### Data set of crystals of space group C222_1 with volume per atom, formation energy and band gap

Listed below are the volume per atom, formation energy and band gap of 8 crystals of space group C222_1, as calculated with PBE in GPAW. Of the listed quantities, only the mean atomic mass is not a calculated result, since the formula fixes it.

\begin{tabular}{lrrrr}
\hline
crystal & volume per atom (Å³) & mean atomic mass (u) & formation energy (eV/atom) & band gap (eV) \\
\hline
SiCO4 & 10.6 & 17 & -1.75 & 6.314 \\
Si3GeSnC5 & 11.9 & 34 & 0.15 & 1.209 \\
Si2C & 12.5 & 23 & 0.38 & 0.000 \\
GeO2 & 17.0 & 35 & -1.54 & 3.118 \\
AlInBAs2P & 20.9 & 56 & -0.07 & 0.502 \\
Al3As2P & 22.7 & 44 & -0.53 & 1.494 \\
GePb3C2 & 23.1 & 120 & 1.12 & 0.000 \\
SnPb3C2 & 25.0 & 127 & 1.17 & 0.000 \\
\hline
\end{tabular}

- Of all entries, SnPb3C2 has the largest volume per atom (25.0 Å³) and SiCO4 the smallest (10.6 Å³).
- Across the table, a larger volume per atom is mostly found in crystals whose mean atomic mass is higher.
- One exception is Si3GeSnC5: its mean atomic mass is higher than that of Si2C (34 u against 23 u), yet its volume per atom is smaller, at 11.9 Å³ against 12.5 Å³.
- The 3 crystals that contain silicon have a mean volume per atom of 11.7 Å³. For the others, the mean is 21.7 Å³.

With PBE, calculated band gaps usually come out smaller than measured values. With PBE, calculated volumes tend to be slightly too large, so densities come out slightly too low.